This memo covers 17 crystals of space group Imm2. Their minimum optical phonon frequency and Poisson's ratio were calculated with VASP using PBEsol, and the results are tabulated below. The mean atomic mass column comes from the formula alone and involves no calculation.

| crystal | mean atomic mass (u) | min. optical phonon at Γ (cm⁻¹) | Poisson's ratio |
|---|---|---|---|
| Al4GaP5 | 33 | 87 | 0.270 |
| CuSi2P3 | 35 | 86 | 0.273 |
| BaSc2TiO6 | 37 | 125 | 0.305 |
| AgSi2P3 | 43 | 49 | 0.311 |
| Al2InP3 | 44 | 87 | 0.282 |
| Al4InAs2P3 | 47 | 57 | 0.280 |
| NbMoN2 | 54 | 225 | 0.248 |
| AuSi2P3 | 58 | 46 | 0.306 |
| LuScInN3 | 63 | 108 | 0.241 |
| Zn3TeSeS | 72 | 55 | 0.305 |
| Al4BSb5 | 73 | 49 | 0.266 |
| Ga2InAs3 | 80 | 58 | 0.262 |
| Ga3In2Sb5 | 105 | 31 | 0.270 |
| Ta2AsP | 117 | 131 | 0.267 |
| Hg3SeS2 | 124 | 22 | 0.377 |
| MgZnHg3Te5 | 133 | 19 | 0.345 |
| Hg3TeSeS | 140 | 16 | 0.376 |

Hg3SeS2 shows the highest Poisson's ratio in the table, at 0.377, whilst LuScInN3 shows the lowest, at 0.241. On the whole, crystals with a higher Poisson's ratio have a lower minimum optical phonon frequency. BaSc2TiO6 and Al4BSb5 are an exception: the Poisson's ratio of BaSc2TiO6 is higher (0.305 against 0.266), but its minimum optical phonon frequency of 125 cm⁻¹ is higher than that of Al4BSb5 (49 cm⁻¹). The 3 crystals that contain mercury have a mean Poisson's ratio of 0.366, against 0.278 for the remainder. The Poisson's ratio hardly differs between Ga3In2Sb5 and Ta2AsP (0.270, 0.267), whereas the minimum optical phonon frequency does (31 cm⁻¹, 131 cm⁻¹). The series CuSi2P3 0.273, AgSi2P3 0.311, AuSi2P3 0.306 moves one element down its group, and the Poisson's ratio changes direction along the way.